# Calculated Young's modulus, elastic constant C12 and Poisson's ratio for crystals of three elements

Here are 17 crystals of three elements, each with its Young's modulus, elastic constant C12 and Poisson's ratio as calculated by PET-OMat-S. The calculations were run in UPET.

```
crystal       structure  Young's modulus (GPa)  C12 (GPa)  Poisson's ratio
NbAlCu2          P4/mmm                  168.3      124.4             0.31
Ti2AlRu          P4/mmm                  124.0      142.2             0.36
W6Si2Ge           P-62m                  158.5      218.8             0.39
Ti2TaN3             R32                  468.6      126.6             0.22
MnCo6O8           Fm-3m                  161.4      106.2             0.32
MgCuSb     half-Heusler                   91.6       48.2             0.27
La3AlC            Pm-3m                   85.6       27.5             0.23
CoNi4Pd5          P-6m2                  156.9      139.9             0.35
AlBAs2             P3m1                  146.4       39.1             0.20
TiTa4N5           P-6m2                  513.2      176.9             0.23
In5As2P3          I-4m2                   73.7       21.6             0.27
InFe6Si            R-3m                  132.2       79.1             0.33
Si2Ge3Sn3          P3m1                   69.7       27.5             0.26
Ti5C2N3           P-6m2                  262.7      128.6             0.31
In4NiPd          P4/mmm                   70.4       55.4             0.34
MgCd7Se8           P3m1                   42.5       37.5             0.34
MgHgS2           P4/mmm                   82.4       42.7             0.30
```

The elastic constant C12 and the Young's modulus are broadly linked, in that crystals with a higher elastic constant C12 mostly show a higher Young's modulus. The tendency does not hold everywhere. Compared with MnCo6O8, Ti2AlRu has a higher elastic constant C12 (142.2 GPa against 106.2 GPa) but a lower Young's modulus (124.0 GPa against 161.4 GPa). The highest elastic constant C12 belongs to W6Si2Ge (218.8 GPa), while In5As2P3 has the lowest (21.6 GPa).